## Table of ionisation energy and band gap for films that contain bismuth

This table covers 9 films that contain bismuth. For each crystal it gives ionisation energy and band gap. The values come from PBEsol calculations run in VASP.

```
crystal,crystal structure,film,ionisation energy (eV),band gap (eV)
AlBiO3(11-20),R-3,10.1 Å,5.85,2.55
MgTiBi2O6(11-20),R-3,11.3 Å,5.72,1.97
LiBiTeSe(100),Pmn2_1,6.7 Å,4.89,0.63
B3BiSbAs(11-20),P3m1,3.7 Å,4.86,0.84
BiSbTe2Se(010),Cm,4.3 Å,4.82,1.18
Ga2InBiSb2(11-20),P3m1,4.5 Å,4.69,0.87
Al3InBi3As(010),Cm,8.9 Å,4.56,0.60
Ca4Bi2O(100),I4/mmm,4.7 Å,3.30,0.65
Li3Bi(0001),P6_3/mmc,16.9 Å,3.00,0.57
```

As a rule, the band gap is larger in crystals whose ionisation energy is higher. Compare LiBiTeSe(100) with Ga2InBiSb2(11-20). The ionisation energy is 4.89 eV for LiBiTeSe(100) and 4.69 eV for Ga2InBiSb2(11-20), so it is higher for LiBiTeSe(100). The band gap is 0.63 eV for LiBiTeSe(100) and 0.87 eV for Ga2InBiSb2(11-20), which is smaller for LiBiTeSe(100). The ionisation energy ranges from 3.00 eV for Li3Bi(0001) to 5.85 eV for AlBiO3(11-20).